## Computed mean nearest-neighbour distance and work function for a set of films with (10-10) faces

For 14 films with (10-10) faces, the mean nearest-neighbour distance and work function were calculated with PBE, using VASP. The results are gathered in the table below.

| crystal | crystal structure | film | mean nearest-neighbour distance (Å) | work function (eV) |
|---|---|---|---|---|
| TaCu(10-10) | R-3m | 5.7 Å | 2.677 | 4.41 |
| CoPd(10-10) | R-3m | 6.2 Å | 2.486 | 4.80 |
| Zr2AlN(10-10) | P6_3/mmc | 14.1 Å | 2.409 | 3.78 |
| Cu(10-10) | P6_3/mmc | 4.5 Å | 2.509 | 4.70 |
| Ba2Ta2TeS5(10-10) | – | 12 Å, Te at the surface | 2.675 | 3.50 |
| CuSe(10-10) | NiAs type | 10.1 Å | 2.548 | 5.43 |
| In3Ni2(10-10) | P-3m1 | 11.5 Å | 2.617 | 4.33 |
| Re2N(10-10) | P6_3/mmc | 7.4 Å | 2.125 | 5.24 |
| Hf2TiC3(10-10) | P-3m1 | 11.2 Å | 2.155 | 3.59 |
| YRe2(10-10) | P6_3/mmc | 9.4 Å | 2.728 | 3.12 |
| Al(10-10) | P6_3/mmc | 12.4 Å | 2.823 | 4.05 |
| V3CN2(10-10) | P-3m1 | 5.1 Å | 1.873 | 4.31 |
| Co2Pd(10-10) | CdI2 type | 6.8 Å | 2.427 | 4.70 |
| Zr2HfN3(10-10) | – | 8 Å, Hf at the surface | 2.233 | 3.71 |

The work function ranges from 3.12 eV for YRe2(10-10) to 5.43 eV for CuSe(10-10). Knowing the work function of a crystal here tells us little about its mean nearest-neighbour distance.